For 17 crystals of space group Imm2, minimum direct gaps were computed using r2SCAN in VASP, and the results are collected below. All calculations start from structures relaxed with PBEsol. The mean atomic mass is not a calculated result. It follows directly from the formula.

```
crystal       minimum direct gap (eV)  mean atomic mass (u)
Zn3CdHgSe5                      0.996                  90.4
MgZnHg3Te5                      0.514                 132.9
Cd5TeSe2S2                      0.814                  91.2
P3N5                            3.839                  20.4
BaCaHf2O6                       4.716                  63.0
Al2GaSb3                        1.400                  81.5
Sc2GeTe3Se                      0.552                  89.2
Si2Sn                           0.852                  58.3
Al2Ga3Sb3As2                    0.713                  77.8
CsRbIn2BrCl5                    1.933                  70.5
BaCaZr2O6                       4.303                  45.6
Al5As3P2                        1.788                  42.2
YScAlN3                         1.538                  33.8
NaNO2                           2.998                  17.2
ZrHfSiGeO8                      2.088                  41.5
AlGa2Sb3                        0.947                  88.6
CaSc2TiO6                       3.299                  27.4
```

Broadly, where the mean atomic mass is higher, the minimum direct gap is smaller. Not every pair fits. BaCaHf2O6 has 63.0 u for the mean atomic mass and YScAlN3 has 33.8 u, but the minimum direct gap of BaCaHf2O6 (4.716 eV) is larger than that of YScAlN3 (1.538 eV). Likewise for Zn3CdHgSe5 against Al2Ga3Sb3As2: the mean atomic mass of Zn3CdHgSe5 is higher, 90.4 u against 77.8 u, yet its minimum direct gap is larger, 0.996 eV against 0.713 eV.